This table contains 20 crystals that contain lithium. Their formation energy, bulk modulus and Young's modulus were not taken from experiment but calculated with PET-OMat-S in UPET.

| crystal | formation energy (eV/atom) | bulk modulus (GPa) | Young's modulus (GPa) |
|---|---|---|---|
| LiZrSiP (P4/nmm) | −0.8656 | 94 | 184 |
| LiPdPt3 (P2_1/m) | −0.3151 | 172 | 178 |
| Li2Pd7Pt7 (Cm) | −0.2321 | 171 | 157 |
| LiBeAs (P4/nmm) | −0.4932 | 60 | 101 |
| Li4Ga4SiGe3 (P-43m) | −0.2145 | 55 | 88 |
| LiMgPdSn (P-42m) | −0.5386 | 67 | 78 |
| Li8SeS3 (Pm-3m) | −1.3340 | 38 | 71 |
| LiErTa (P6_3/mmc) | 0.4306 | 66 | 62 |
| LiMgCdPd (F-43m) | −0.4645 | 65 | 57 |
| LiHgAs (half-Heusler) | −0.3071 | 46 | 55 |
| NaLiAu2Ge2 (Imm2) | −0.3453 | 52 | 53 |
| Li2InBS4 (I-4) | −0.8603 | 48 | 52 |
| Li2PdH4 (I4/mmm) | −0.3389 | 32 | 43 |
| Li2InCu (Heusler) | −0.1422 | 41 | 38 |
| SrLi2Ga2 (I4/mmm) | −0.2885 | 32 | 36 |
| Li3MgAg4 (Im-3m) | −0.2368 | 46 | 35 |
| LiInSe2 (I-42d) | −0.8852 | 31 | 35 |
| Li2AlGaTe4 (Pc) | −0.6831 | 27 | 35 |
| Li2P2C (I4/mmm) | −0.0600 | 21 | 15 |
| CsLi2AuS2 (C2/m) | −0.9512 | 10 | 14 |

The highest formation energy in the table is found for LiErTa (0.4306 eV/atom), the lowest for Li8SeS3 (−1.3340 eV/atom). From these values, no systematic dependence of the bulk modulus on the formation energy can be identified. A mean formation energy of −1.0485 eV/atom is obtained for the 3 crystals that contain sulfur, compared with −0.3518 eV/atom for the others.